The table summarizes PBE results from VASP for the outward shift of the neighbours and maximum shift of a host atom of 9 lanthanum vacancies.

| crystal | crystal structure | defect | mean outward shift of neighbours (Å) | max. shift of a host atom (Å) |
|---|---|---|---|---|
| LaMnSi | P4/nmm | La vacancy, cell of 23 atoms | -0.036 | 0.116 |
| LaTe3 | – | La vacancy, sheet, cell of 31 atoms | -0.025 | 0.101 |
| LaSe | rock salt | La vacancy, cell of 31 atoms | -0.020 | 0.020 |
| LaNi2P2 | I4/mmm | La vacancy, cell of 24 atoms | -0.015 | 0.043 |
| LaAlO3 | R-3c | La vacancy, cell of 39 atoms | 0.090 | 0.253 |
| LaFeO3 | R-3c | La vacancy, cell of 29 atoms | 0.235 | 0.237 |
| LaCuSeO | P4/nmm | La vacancy, cell of 31 atoms | 0.241 | 0.242 |
| La2O3 | P-3m1 | La vacancy, +1% biaxial strain in the (0001) plane, cell of 29 atoms | 0.366 | 0.958 |
| La3YO6 | P3m1 | La vacancy (site 1 of 3), cell of 29 atoms | 0.378 | 0.944 |

There is a general trend for the maximum shift of a host atom to be larger where the outward shift of the neighbours is larger. Still, there are departures from the trend, such as the La vacancy in LaSe and the La vacancy in LaMnSi. Here the La vacancy in LaSe has the larger outward shift of the neighbours, at -0.020 Å against -0.036 Å, while its maximum shift of a host atom is smaller, at 0.020 Å against 0.116 Å.

Splitting the table helps here: the 5 crystals that contain oxygen average 0.262 Å in outward shift of the neighbours, the remaining ones -0.024 Å. The largest outward shift of the neighbours in the table belongs to the La vacancy in La3YO6 (0.378 Å), and the smallest to the La vacancy in LaMnSi (-0.036 Å).